Using VASP 6.6.1 with PBEsol, the defect formation energy, maximum shift of a host atom and maximum gap near the Fermi level were calculated for each of 9 oxygen interstitials, and the table records the results.

| crystal | crystal structure | defect | defect formation energy (eV) | max. shift of a host atom (Å) | max. gap near the Fermi level (eV) |
|---|---|---|---|---|---|
| SiO2 | Pnnm | O interstitial, +0.8% biaxial strain in the (100) plane, cell of 25 atoms | 5.1 | 0.80 | 5.12 |
| MgZnO2 | Amm2 | O interstitial, −0.5% biaxial strain in the (10-10) plane, cell of 33 atoms | 1.7 | 0.78 | 1.41 |
| Mg4ZrTiO8 | C2/m | O interstitial, cell of 29 atoms | 1.2 | 0.78 | 2.81 |
| Ta3SbO10 | Pm | O interstitial, cell of 29 atoms | 1.0 | 0.71 | 1.75 |
| CsYO2 | P6_3/mmc | O interstitial, cell of 33 atoms | 0.5 | 0.93 | 2.77 |
| B6As | R-3m | O interstitial, cell of 57 atoms | -1.5 | 0.42 | 2.38 |
| GaIn3P4 | P-43m | O interstitial, cell of 33 atoms | -1.6 | 0.48 | 0.79 |
| AlGa2P3 | I-4m2 | O interstitial, cell of 31 atoms | -1.9 | 0.44 | 1.48 |
| Li3Sb | P6_3/mmc | O interstitial, cell of 25 atoms | -2.5 | 1.07 | 0.39 |

The maximum gap near the Fermi level was largest for the O interstitial in SiO2 and smallest for the O interstitial in Li3Sb, with values of 5.12 eV and 0.39 eV. When the crystals were compared by defect formation energy and by maximum gap near the Fermi level, a higher defect formation energy was mostly matched by a larger maximum gap near the Fermi level. One exception was the O interstitial in MgZnO2. Its defect formation energy of 1.7 eV was higher than the 0.5 eV of the O interstitial in CsYO2, but its maximum gap near the Fermi level of 1.41 eV was smaller than the 2.77 eV of the O interstitial in CsYO2. For the 5 entries that contain oxygen, the mean maximum gap near the Fermi level came to 2.77 eV, whereas the other entries gave 1.26 eV. The defect energies were computed for neutral defects, with atoms exchanged with the pure elements.